### Crystals of space group P4mm: densities of states near the Fermi level

The table gives densities of states near the Fermi level for 9 crystals of space group P4mm, calculated with LDA in GPAW. The crystal structures were relaxed beforehand with PBE. Mean atomic mass needs no calculation and is derived from the formula. Not all of these crystals are necessarily possible to make, which these calculations cannot show, and some exist only on paper.

```
crystal	mean atomic mass (u)	DOS within 0.2 eV of the Fermi level (states/eV per atom)
Al3CuAg3Pt	82.90	0.286
CaZrIn3Sn3	103.99	0.507
BaTaAl4Au4	121.41	0.529
TiAlInCu	63.30	0.579
Hf2ZnPt	154.36	0.596
Zr2ZnPt	110.73	0.628
TiAlCoRh	59.17	0.637
Ti2ZnPt	89.05	0.637
Au5Pt3	196.26	0.655
```

The density of states near the Fermi level is highest for Au5Pt3 and lowest for Al3CuAg3Pt. The table shows no clear tendency connecting density of states near the Fermi level with mean atomic mass.